A table of maximum shift of a host atom and outward shift of the neighbours for nitrogen vacancies in crystals that contain nitrogen

We calculated the maximum shift of a host atom and outward shift of the neighbours of 20 nitrogen vacancies in crystals that contain nitrogen with MACE-MPA-0+D3(BJ), using MACE 0.3.16, and collected the results in the table.

| crystal | crystal structure | defect | max. shift of a host atom (Å) | mean outward shift of neighbours (Å) |
|---|---|---|---|---|
| YAl2GaN4 | P3m1 | N vacancy (next to 3 Al and 1 Ga), cell of 31 atoms | 0.3 | -0.05 |
| YN | P6_3/mmc | N vacancy, cell of 47 atoms | 0.1 | 0.12 |
| Si3N4 | I-43d | N vacancy, cell of 27 atoms | 0.1 | -0.07 |
| Sc2GaN3 | P-3m1 | N vacancy (next to 3 Ga and 3 Sc), −0.5% biaxial strain in the (0001) plane, cell of 23 atoms | 0.0 | 0.04 |
| Al5InN6 | Cm | N vacancy (site 5 of 6), cell of 23 atoms | 0.1 | -0.05 |
| ZnAl6SiN8 | Pm | N vacancy (site 6 of 6), cell of 31 atoms | 0.2 | -0.08 |
| ScAl6GaN8 | C2/m | N vacancy (next to 4 Al, 1 Ga and 1 Sc), cell of 47 atoms | 0.4 | 0.04 |
| SiGe4SnN8 | R3m | N vacancy (next to 3 Ge and 1 Sn), cell of 27 atoms | 0.3 | -0.05 |
| Th2SeN2 | I4/mmm | N vacancy, cell of 24 atoms | 0.1 | 0.11 |
| YSc2InN4 | P4mm | N vacancy (next to 1 In, 1 Sc and 4 Y), cell of 31 atoms | 0.2 | 0.03 |
| ScAl2In3N6 | P3m1 | N vacancy (site 6 of 6), cell of 35 atoms | 0.2 | -0.17 |
| Sc3InN4 | I4/mmm | N vacancy (next to 2 In and 4 Sc), cell of 31 atoms | 0.1 | 0.04 |
| Al2GaN3 | P3m1 | N vacancy (site 5 of 6), cell of 47 atoms | 0.1 | -0.06 |
| ScAlN2 | P4/mmm | N vacancy (next to 4 Al and 2 Sc), cell of 31 atoms | 0.2 | 0.12 |
| ZrHfN2Cl2 | R3m | N vacancy (next to 1 Hf and 3 Zr), cell of 23 atoms | 0.1 | 0.03 |
| Ba3Si6N4O9 | P3 | N vacancy (site 1 of 2), cell of 43 atoms | 0.2 | -0.16 |
| Sc3Al2N5 | C2/m | N vacancy (site 1 of 3), cell of 29 atoms | 0.2 | 0.11 |
| Ga2InN3 | P6_3mc | N vacancy (next to 1 Ga and 3 In), cell of 35 atoms | 0.2 | -0.14 |
| Sc3AlInN5 | Cm | N vacancy (site 3 of 5), cell of 29 atoms | 0.2 | 0.09 |
| Sc3AlN4 | Pm-3m | N vacancy (next to 6 Sc), cell of 31 atoms | 0.1 | 0.08 |

Averaged over the 4 crystals that contain silicon, the outward shift of the neighbours is -0.09 Å. The remaining crystals average 0.02 Å. There is no clear tendency between maximum shift of a host atom and outward shift of the neighbours among these crystals.